### Density of states near the Fermi level and distance to the site's neighbours of point defects in crystals that contain oxygen

Listed below are the density of states near the Fermi level and distance to the site's neighbours of 9 point defects in crystals that contain oxygen. All values were calculated with r2SCAN using VASP.

```
crystal,crystal structure,defect,DOS within 0.4 eV of the Fermi level (states/eV per atom),mean distance to neighbours (Å)
Mg2ZnHgO4,Pmmm,"25% Sb, +1% biaxial strain in the (100) plane",0.11,2.397
Ba2HfRuO6,P4/mmm,16.7% F,0.20,2.101
Mg2VO4,spinel,"Sc-doped, cell of 28 atoms",0.24,1.989
RuWO4,Cmmm,12.5% P,0.28,2.243
SnO,–,"25% N, sheet",0.42,2.187
MgCu2O3,Pmmn,16.7% F,0.45,2.251
RhO2,P4_2/mnm,"Sb-doped, cell of 24 atoms",0.49,1.977
IrO2,Pa-3,25% Al,0.54,1.929
CuO,zinc blende,12.5% N,0.97,1.846
```

- The highest density of states near the Fermi level in the table is found for CuO with 12.5% N (0.97 states/eV per atom), the lowest for Mg2ZnHgO4 with 25% Sb (0.11 states/eV per atom).
- The density of states near the Fermi level mostly decreases as the distance to the site's neighbours increases.
- MgCu2O3 with 16.7% F does not follow this tendency. Compared with Ba2HfRuO6 with 16.7% F, it has the larger distance to the site's neighbours (2.251 Å against 2.101 Å), but the higher density of states near the Fermi level (0.45 states/eV per atom against 0.20 states/eV per atom).
- For the 3 crystals that contain magnesium, the density of states near the Fermi level averages 0.27 states/eV per atom. The remaining crystals average 0.48 states/eV per atom.